## Results for crystals that contain cadmium: maximum zone-centre phonon frequency without LO shift and c-axis lattice thermal conductivity at 300 K

For 8 crystals that contain cadmium, the maximum zone-centre phonon frequency without LO shift and c-axis lattice thermal conductivity at 300 K were calculated with PET-OMAD-S, using UPET, and are collected in the table.

| crystal | max. phonon at Γ, no LO shift (cm⁻¹) | c-axis lattice thermal conductivity at 300 K (W/(m K)) |
|---|---|---|
| GaIn3Cd2O8 (R-3m) | 598.5 | 11.45 |
| ZnCdO2 (P3m1) | 531.9 | 2.34 |
| CdAg2SiSe4 (I-42m) | 397.3 | 0.58 |
| MgCd2S3 (P3m1) | 351.4 | 6.63 |
| CdZnS2 (P3m1) | 321.8 | 6.22 |
| Cd3HgS4 (P3m1) | 292.1 | 2.32 |
| Cd2TeS (P-4m2) | 236.5 | 3.63 |
| CdSe (wurtzite) | 183.9 | 8.67 |

The highest maximum zone-centre phonon frequency without LO shift in the table is found for GaIn3Cd2O8 (598.5 cm⁻¹), the lowest for CdSe (183.9 cm⁻¹). In these data, the maximum zone-centre phonon frequency without LO shift gives no clear indication of the c-axis lattice thermal conductivity at 300 K. Among the listed crystals, 4 contain sulfur. Their mean maximum zone-centre phonon frequency without LO shift is 300.4 cm⁻¹, compared with 427.9 cm⁻¹ for the rest.